Ionisation energy and band gap of films that contain tellurium

This table holds the ionisation energy and band gap of 12 films that contain tellurium. The numbers come from r2SCAN calculations run in the unnamed plane-wave code. The structures used here come from an earlier relaxation with PBE, which is another method.

```
crystal	crystal structure	film	ionisation energy (eV)	band gap (eV)
Cd5Te4Se(010)	R3m	9.3 Å	5.66	1.728
Cd3TeS2(11-20)	P-3m1	4.0 Å	5.98	2.304
GeSn2Te2Se(11-20)	P3m1	8.7 Å	4.89	0.897
Sc2GeTe3Se(100)	Imm2	8.7 Å	4.79	0.653
Sn4PbTe2S3(11-20)	R3m	6.5 Å	4.48	0.594
LiGaTe2(11-20)	R3m	19.8 Å	5.32	0.567
AlAgTe2(11-20)	R-3m	8.2 Å	5.79	2.457
AuGe2SbTe5(11-20)	P3m1	8.6 Å	4.83	0.462
Cd2HgTe2Se(010)	Imm2	6.9 Å	5.45	1.365
Pb4TeSeS2(11-20)	R3m	4.4 Å	5.03	1.868
HgTe(10-10)	P3_221	9.6 Å	5.00	0.892
CdPbTe2(10-10)	R-3m	6.5 Å	4.93	0.902
```

Sn4PbTe2S3(11-20) has the lowest ionisation energy of all entries. Cd3TeS2(11-20) has the highest ionisation energy. Crystals with a larger band gap tend to have a higher ionisation energy as well.

Take GeSn2Te2Se(11-20) and LiGaTe2(11-20). The band gap of GeSn2Te2Se(11-20) is larger (0.897 eV vs. 0.567 eV), but its ionisation energy is lower (4.89 eV vs. 5.32 eV). This goes against the trend. 4 crystals in the table contain cadmium. Their mean ionisation energy is 5.50 eV. For the others, the mean is 5.02 eV.